**Defect formation energy and outward shift of the neighbours of point defects in crystals that contain vanadium**

For 9 point defects in crystals that contain vanadium, defect formation energy and outward shift of the neighbours were computed at the PBEsol level with Quantum ESPRESSO, as listed below.

| crystal | crystal structure | defect | defect formation energy (eV) | mean outward shift of neighbours (Å) |
|---|---|---|---|---|
| TiVCN | P4/mmm | N-on-C antisite, cell of 32 atoms | -1.587 | 0.1 |
| V2AlC | P6_3/mmc | V vacancy, cell of 31 atoms | 4.029 | 0.0 |
| VW2N3 | P-6m2 | W-on-V antisite, cell of 24 atoms | 2.336 | 0.0 |
| V6HgGe | Pm-3 | Hg-on-Ge antisite, cell of 32 atoms | 1.652 | 0.1 |
| V4C3N | Pm-3m | N vacancy, cell of 31 atoms | 1.439 | 0.2 |
| VC | rock salt | V vacancy, cell of 31 atoms | 5.068 | 0.0 |
| VMnC2 | P-6m2 | V vacancy, cell of 35 atoms | 4.649 | 0.1 |
| V3Si | Pm-3n | V vacancy, cell of 31 atoms | 1.692 | 0.0 |
| VAlFeCo | F-43m | Co vacancy, cell of 31 atoms | 1.101 | -0.1 |

The V vacancy in VC has the highest defect formation energy in the table, 5.068 eV, and the N-on-C antisite in TiVCN the lowest, -1.587 eV. The defect formation energy and the outward shift of the neighbours do not follow each other in any clear way here. Mean defect formation energy: 0.729 eV for the 3 entries that contain nitrogen, 3.032 eV for the rest.

These are neutral defects, and their energies use the pure elements as the source and sink of atoms.